Crystals that contain manganese: computed net spin moments per atom

The following net spin moments per atom of 14 crystals that contain manganese were calculated with SIESTA at the vdW-DF level. The crystal structures were relaxed beforehand with PBE. The formula alone fixes the mean atomic mass, so this column is not a computed result. Not every crystal listed here has necessarily been made. Some are known only from calculations, which cannot show whether synthesis is possible.

<table>
<tr><th>crystal</th><th>mean atomic mass (u)</th><th>net moment per atom (μB)</th></tr>
<tr><td>Mn2CoPd (P-6m2)</td><td>69</td><td>2.292</td></tr>
<tr><td>MnNi (P4/mmm)</td><td>57</td><td>2.180</td></tr>
<tr><td>Mn3CoNi4 (Cmmm)</td><td>57</td><td>1.834</td></tr>
<tr><td>MgMnTe2 (Pmn2_1)</td><td>84</td><td>1.250</td></tr>
<tr><td>MnCo3 (Pmmm)</td><td>58</td><td>1.126</td></tr>
<tr><td>RbK2Mn2F7 (I4/mmm)</td><td>34</td><td>0.833</td></tr>
<tr><td>Ta3Mn3Sb2 (Pmm2)</td><td>119</td><td>0.706</td></tr>
<tr><td>HfTa3Mn2Sb2 (Pm)</td><td>134</td><td>0.360</td></tr>
<tr><td>Hf2Ta3MnSb2 (Pm)</td><td>150</td><td>0.118</td></tr>
<tr><td>MnFeNi (Cm)</td><td>56</td><td>0.000</td></tr>
<tr><td>MnFePt (Cm)</td><td>102</td><td>0.000</td></tr>
<tr><td>NaMnO2 (C2/m)</td><td>27</td><td>0.000</td></tr>
<tr><td>MnFePd (Cm)</td><td>72</td><td>0.000</td></tr>
<tr><td>MnSe (R-3m)</td><td>67</td><td>0.000</td></tr>
</table>

A close mean atomic mass, 57 u against 58 u, does not give MnNi and MnCo3 a close net spin moment per atom, which is 2.180 μB against 1.126 μB. In this set, mean atomic masses and net spin moments per atom vary without any clear connection. For the 3 crystals that contain cobalt, the mean net spin moment per atom comes to 1.751 μB, while the other crystals give 0.495 μB.